The table lists the density of states near the Fermi level and work function of 8 films that contain titanium, all calculated with PBEsol in SIESTA 5.4.2. The calculations start from crystal structures that LDA has already relaxed.

| crystal | crystal structure | film | DOS within 0.2 eV of the Fermi level (states/eV per atom) | work function (eV) |
|---|---|---|---|---|
| TiMoSi4(110) | F222 | 6.0 Å | 0.587 | 4.139 |
| TiNbO4(100) | Cmmm | 6.6 Å | 0.441 | 4.577 |
| TiSi(100) | Pnma | 12.8 Å | 0.502 | 2.659 |
| TiVO4(100) | Cmmm | 9.6 Å | 0.335 | 5.741 |
| Ti2CN(11-20) | R-3m | 7.5 Å | 0.328 | 3.356 |
| HfTiN2(110) | P4/mmm | 8.7 Å | 0.426 | 2.166 |
| Ti3AgS3(0001) | P6_3/mmc | 11.2 Å | 0.972 | 3.900 |
| Ti2CoCu(010) | P2_1/m | 7.5 Å | 1.018 | 3.155 |

Of all entries, TiVO4(100) shows the largest work function (5.741 eV), while HfTiN2(110) shows the smallest work function (2.166 eV). The density of states near the Fermi level does not follow the work function in any clear way across these crystals.